## Calculated lattice parameter a, formation energy and effective electron mass for crystals of space group P-43m that contain oxygen

Below are lattice parameter a, formation energy and effective electron mass of 8 crystals of space group P-43m that contain oxygen. All values were calculated in the unnamed plane-wave code with r2SCAN.

| crystal | a (Å) | formation energy (eV/atom) | electron mass (mₑ) |
|---|---|---|---|
| ZrHf3O8 | 5.0889 | -3.731 | 1.054 |
| KLi7O4 | 4.9184 | -1.652 | 0.610 |
| Zn3CdO4 | 4.6784 | -1.485 | 0.134 |
| Be4Se3O | 4.8338 | -1.165 | 0.389 |
| K7LiO4 | 6.2233 | -1.148 | 0.427 |
| K5Li3O4 | 5.9506 | -1.134 | 0.463 |
| Cu4SO | 4.5632 | -0.320 | 0.208 |
| Ag4SO | 5.0581 | -0.131 | 0.390 |

Where the effective electron mass is larger, the lattice parameter a is mostly larger as well. ZrHf3O8 is an exception: its effective electron mass is larger than that of K7LiO4 (1.054 mₑ against 0.427 mₑ), yet its lattice parameter a is smaller (5.0889 Å against 6.2233 Å).